Crystals of four elements: mean nearest-neighbour distance, formation energy and density

Listed here are 14 crystals of four elements together with their mean nearest-neighbour distance, formation energy and density. The calculations used PBE as implemented in VASP. The column of mean atomic mass is taken from the formulas alone.

| crystal | mean atomic mass (u) | mean nearest-neighbour distance (Å) | formation energy (eV/atom) | density (g/cm³) |
|---|---|---|---|---|
| Li2VCo3O8 (R3m) | 26.4 | 1.83 | -1.5744 | 4.7 |
| Li4TaNb3O12 (R3) | 34.0 | 1.93 | -2.6427 | 5.2 |
| NaLiVO2 (Cm) | 22.6 | 2.08 | -1.7106 | 3.0 |
| Zn2CdSnO4 (P4mm) | 53.2 | 2.10 | -0.9753 | 5.5 |
| BaSrRhO4 (I4mm) | 56.0 | 2.19 | -1.9329 | 6.2 |
| Sr2HfNbO6 (P4/mmm) | 54.3 | 2.21 | -3.0974 | 6.5 |
| Co2NiPdAs2 (P-62m) | 72.1 | 2.39 | -0.1020 | 9.1 |
| NiPt5SiGe2 (Pm) | 134.2 | 2.44 | -0.4460 | 14.9 |
| MnFe4Co2Pt (P4/mmm) | 73.9 | 2.47 | -0.0057 | 10.0 |
| Mn2HgSe2S (Imm2) | 83.4 | 2.52 | -0.3301 | 5.3 |
| AlGa2Sb2As (Cm) | 80.8 | 2.58 | -0.1983 | 4.8 |
| MnFe3Pd2Pt2 (P4mm) | 103.2 | 2.69 | -0.1606 | 12.1 |
| K2LaLuS4 (C2/m) | 65.0 | 2.87 | -1.8814 | 4.0 |
| SnBi2Te2S2 (I-4m2) | 122.3 | 2.94 | -0.1291 | 6.7 |

On the whole, mean atomic mass follows mean nearest-neighbour distance: where the mean nearest-neighbour distance is larger, the mean atomic mass tends to be higher. The trend does not hold for K2LaLuS4 and NiPt5SiGe2. Although the mean nearest-neighbour distance of K2LaLuS4 is larger (2.87 Å versus 2.44 Å), its mean atomic mass is lower (65.0 u versus 134.2 u). The largest mean nearest-neighbour distance in the table belongs to SnBi2Te2S2, at 2.94 Å, and the smallest to Li2VCo3O8, at 1.83 Å.